**Computed gap between filled and empty levels and maximum atomic spin moment of selected point defects in crystals that contain potassium**

This table gives the gap between filled and empty levels and maximum atomic spin moment of 8 point defects in crystals that contain potassium, as obtained from HSEsol calculations carried out in the unnamed plane-wave code. All structures were taken from an earlier relaxation with r2SCAN.

```
crystal,crystal structure,defect,gap between filled and empty levels (eV),max. spin moment of an atom (μB)
K2WO4,C2/m,"W vacancy, cell of 27 atoms",3.3,1.46
KCrO2,C2/m,"H interstitial, cell of 33 atoms",2.8,2.69
K2CO3,C2/c,12.5% B,1.6,0.23
K2MgZnF6,Fm-3m,25% Tl,1.3,0.22
Rb3KH2F2,I4/mmm,"H vacancy, cell of 31 atoms",1.2,0.02
KNaSe,half-Heusler,"As-doped, cell of 24 atoms",0.0,0.60
KNiF3,cubic perovskite,"Ni vacancy, cell of 39 atoms",0.0,1.75
K3NaSe2O8,P-3m1,"Nb-doped, cell of 42 atoms",0.0,0.55
```

For these crystals, the maximum atomic spin moment and the gap between filled and empty levels appear to vary independently of each other. The 4 crystals that contain oxygen have a mean gap between filled and empty levels of 1.9 eV, compared with 0.6 eV for the remaining crystals.